For 11 aluminium vacancies, the maximum atomic spin moment and gap between filled and empty levels were computed at the LDA level in CP2K and are listed here. The crystal structures had been relaxed with r2SCAN before these calculations.

| crystal | crystal structure | defect | max. spin moment of an atom (μB) | gap between filled and empty levels (eV) |
|---|---|---|---|---|
| ScAl2InO6 | R3 | Al vacancy (site 1 of 2), cell of 39 atoms | 0.53 | 0.11 |
| Al3Ga2InN6 | Cm | Al vacancy (site 3 of 3), cell of 35 atoms | 0.73 | 0.07 |
| AlGaInN3 | P3m1 | Al vacancy, cell of 23 atoms | 0.79 | 0.00 |
| Al7Sb6As | R3m | Al vacancy (site 3 of 7), cell of 41 atoms | 0.20 | 0.00 |
| ScAl5N6 | R3 | Al vacancy (site 2 of 3), cell of 23 atoms | 0.81 | 0.00 |
| Al2GaInN4 | Pm | Al vacancy (site 2 of 2), cell of 31 atoms | 0.67 | 0.14 |
| Al2O3 | R-3 | Al vacancy (site 3 of 3), cell of 39 atoms | 0.60 | 0.00 |
| Sc2AlGaN4 | I-4 | Al vacancy, cell of 31 atoms | 0.25 | 0.00 |
| AlN | wurtzite | Al vacancy, cell of 35 atoms | 0.67 | 0.35 |
| Al2GaInP4 | R3m | Al vacancy (site 2 of 2), cell of 31 atoms | 0.44 | 0.00 |
| Al5InN6 | Cm | Al vacancy (site 4 of 5), cell of 35 atoms | 0.69 | 0.07 |

The maximum atomic spin moment ranged from 0.20 μB for the Al vacancy in Al7Sb6As to 0.81 μB for the Al vacancy in ScAl5N6. Across the table, the maximum atomic spin moment gave no clear indication of the gap between filled and empty levels.